# Calculated band gaps of crystals that contain oxygen

The following table contains calculated values of band gaps for 14 crystals that contain oxygen. The calculations were carried out in Quantum ESPRESSO with PBE+D3(BJ). The structures were not relaxed in these calculations. They had already been relaxed with PBE. The mean atomic mass is not calculated in the same way as the other columns. It is obtained from the formula alone.

<table>
<tr><th>crystal</th><th>structure</th><th>band gap (eV)</th><th>mean atomic mass (u)</th></tr>
<tr><td>BeO</td><td>wurtzite</td><td>7.5</td><td>12.5</td></tr>
<tr><td>SiO2</td><td>I4_1/amd</td><td>5.8</td><td>20.0</td></tr>
<tr><td>MgBeO2</td><td>Cm</td><td>4.4</td><td>16.3</td></tr>
<tr><td>Lu2O3</td><td>P-3m1</td><td>4.1</td><td>79.6</td></tr>
<tr><td>Mg2SnO4</td><td>Imma</td><td>2.6</td><td>33.0</td></tr>
<tr><td>Ga2O3</td><td>Ia-3</td><td>2.2</td><td>37.5</td></tr>
<tr><td>CdAs2O6</td><td>P-31m</td><td>1.9</td><td>39.8</td></tr>
<tr><td>SrSnO3</td><td>Pnma</td><td>1.7</td><td>50.9</td></tr>
<tr><td>CdSeO4</td><td>Cmcm</td><td>1.7</td><td>42.6</td></tr>
<tr><td>SiPbO3</td><td>cubic perovskite</td><td>1.3</td><td>56.7</td></tr>
<tr><td>InGaZnO4</td><td>R3m</td><td>1.1</td><td>44.8</td></tr>
<tr><td>GeSnO4</td><td>Cmmm</td><td>0.6</td><td>42.6</td></tr>
<tr><td>Bi2SeO2</td><td>I4/mmm</td><td>0.4</td><td>105.8</td></tr>
<tr><td>Zn2CdO3</td><td>Cm</td><td>0.3</td><td>48.5</td></tr>
</table>

A larger band gap mostly goes with a lower mean atomic mass in this table, but not in every case. The trend does not hold everywhere. Compared with GeSnO4, Lu2O3 has a larger band gap (4.1 eV against 0.6 eV), but its mean atomic mass is higher (79.6 u against 42.6 u). The band gap ranges from 0.3 eV for Zn2CdO3 to 7.5 eV for BeO.